In the table, calculated values of the density of states near the Fermi level and maximum atomic spin moment are given for 8 point defects in crystals that contain cobalt. The calculations were performed with FLEUR at the PBEsol level. Prior to these calculations, the structures were relaxed with PBE.

| crystal | crystal structure | defect | DOS within 0.4 eV of the Fermi level (states/eV per atom) | max. spin moment of an atom (μB) |
|---|---|---|---|---|
| FeCo | CsCl type | 25% Ru | 0.78 | 2.858 |
| CoPd3 | Cu3Au type | Pd-on-Co antisite, cell of 32 atoms | 1.43 | 2.149 |
| Co2Pd | CdI2 type | 25% Zn | 1.03 | 1.870 |
| Co | fcc | Cu-doped, cell of 27 atoms | 1.13 | 1.694 |
| Co2B | I4/mcm | 12.5% C | 1.05 | 1.077 |
| Ti4Al7Co | Pmmm | 14.3% Zn | 0.68 | 0.919 |
| TiAlCoPt | Pmmm | 25% Sc | 0.70 | 0.808 |
| Al4CoRhRu2 | P4/mmm | 25% Mo | 0.60 | 0.604 |

- The density of states near the Fermi level ranges from 0.60 states/eV per atom for Al4CoRhRu2 with 25% Mo to 1.43 states/eV per atom for the Pd-on-Co antisite in CoPd3.
- Where the maximum atomic spin moment is larger, the density of states near the Fermi level is mostly higher too.
- FeCo with 25% Ru goes against this: its maximum atomic spin moment is larger than that of Cu-doped Co (2.858 μB against 1.694 μB), yet its density of states near the Fermi level is lower (0.78 states/eV per atom against 1.13 states/eV per atom).
- The 3 crystals that contain aluminium have a mean density of states near the Fermi level of 0.66 states/eV per atom, while the mean for the others is 1.08 states/eV per atom.